Calculations with PBE, performed in SIESTA, provide the work function and mean nearest-neighbour distance of 11 films that contain tin, which are shown in the table.

| crystal | crystal structure | film | work function (eV) | mean nearest-neighbour distance (Å) |
|---|---|---|---|---|
| Na2MgSn(10-10) | P6_3/mmc | 13.0 Å | 2.84 | 3.063 |
| InSn4(001) | – | 8 Å, In at the surface | 3.61 | 3.096 |
| AuPdSnPb(11-20) | – | 8 Å, Pb at the surface | 3.91 | 2.798 |
| Nb2SnS(010) | Imm2 | 7.1 Å | 4.02 | 2.576 |
| Pt3SnPb2(10-10) | – | 11 Å, Sn at the surface | 4.24 | 2.804 |
| Ni2AgSn(100) | – | 7 Å, Ni at the surface | 4.26 | 2.693 |
| Cu2AgSn(100) | – | 7 Å, Cu at the surface | 4.34 | 2.782 |
| AgPd2Sn(100) | – | 7 Å, Pd at the surface | 4.43 | 2.836 |
| Ge3Sn3Cl2(10-10) | – | 11 Å, H-capped, Cl at the surface | 5.77 | 2.456 |
| HfSn3O8(010) | Cmmm | 3.4 Å | 5.94 | 2.068 |
| Ge3Sn3F2(10-10) | – | 11 Å, H-capped, F at the surface | 6.60 | 2.248 |

In general, the work function is smaller where the mean nearest-neighbour distance is larger, with some exceptions. Not every pair follows this rule. With 2.836 Å against 2.576 Å, AgPd2Sn(100) has a larger mean nearest-neighbour distance than Nb2SnS(010), but its work function is larger: 4.43 eV compared with 4.02 eV. Of all the entries, HfSn3O8(010) shows the smallest mean nearest-neighbour distance and InSn4(001) the largest, with values of 2.068 Å and 3.096 Å respectively.